Band gap, volume per atom and density for a set of crystals that contain lead

Calculations with SCAN in VASP give the band gap, volume per atom and density for each of the 14 crystals that contain lead in the table.

\begin{tabular}{lrrrr}
\hline
crystal & structure & band gap (eV) & volume per atom (Å³) & density (g/cm³) \\
\hline
Ge5PbC2 & P3m1 & 0.00 & 17.790 & 6.93 \\
SnPb3Te3Se & P4/mmm & 0.00 & 32.372 & 7.71 \\
Si3Pb & R3m & 0.00 & 24.094 & 5.02 \\
Y3PbC & Pm-3m & 0.00 & 23.531 & 6.86 \\
InPb & R-3m & 0.00 & 28.784 & 9.29 \\
Ni3Pb2S2 & R-3m & 0.00 & 17.564 & 8.84 \\
PbTe & NiAs type & 0.23 & 34.897 & 7.97 \\
SnPbTe2 & R-3m & 0.43 & 33.114 & 7.29 \\
Pb3Te2Se & C2/m & 0.76 & 32.506 & 8.14 \\
Pb3Te2Se & P-3m1 & 0.79 & 32.486 & 8.14 \\
Pb4Te3Se & P3m1 & 1.26 & 41.133 & 6.51 \\
Ca3PbSe4 & Pmmm & 2.12 & 26.946 & 4.96 \\
ZrHfPb2O6 & Fm-3m & 2.74 & 14.015 & 9.24 \\
WMoPb2O8 & I-4 & 3.03 & 14.649 & 7.77 \\
\hline
\end{tabular}

InPb and ZrHfPb2O6 have nearly the same density (9.29 g/cm³ and 9.24 g/cm³), but clearly different values of band gap: 0.00 eV and 2.74 eV. The band gap does not rise or fall with the density in any consistent manner here.